Comparison of crystals that contain lead by calculated effective electron mass and band gap

The table collects the calculated effective electron mass and band gap of 8 crystals that contain lead, obtained with revTPSS as implemented in VASP 6.6.1. The geometries used here had been obtained beforehand by relaxation with PBE. It should be kept in mind that the mean atomic mass follows from the formula and is not a calculated result.

```
crystal,electron mass (mₑ),band gap (eV),mean atomic mass (u)
Li2PbTeO6 (R3),0.44,1.11,44.5
Ba2TiPbO6 (Fm-3m),0.36,1.34,62.6
Ti2SnPb3O9 (Pmm2),0.72,1.93,65.3
GePbCl4 (Pmn2_1),0.74,2.98,70.3
SnPbCl4 (Pmn2_1),0.85,3.30,78.0
WPb2O5 (Pnma),0.75,1.63,84.8
BaZn4Pb7S12 (Pm),0.30,1.41,93.1
Pb6Se5S (Cm),0.25,1.32,139.2
```

The largest band gap in the table is found for SnPbCl4 (3.30 eV), and the smallest band gap for Li2PbTeO6 (1.11 eV). A broad positive relation between band gap and effective electron mass is seen: the crystals with a larger band gap mostly show a larger effective electron mass. An exception to this tendency is provided by BaZn4Pb7S12 and Li2PbTeO6: BaZn4Pb7S12 has the larger band gap of the two (1.41 eV against 1.11 eV), yet its effective electron mass (0.30 mₑ) is smaller than that of Li2PbTeO6 (0.44 mₑ). Averaged over the 4 crystals that contain oxygen, the band gap is 1.50 eV. For the other crystals, the average is 2.25 eV.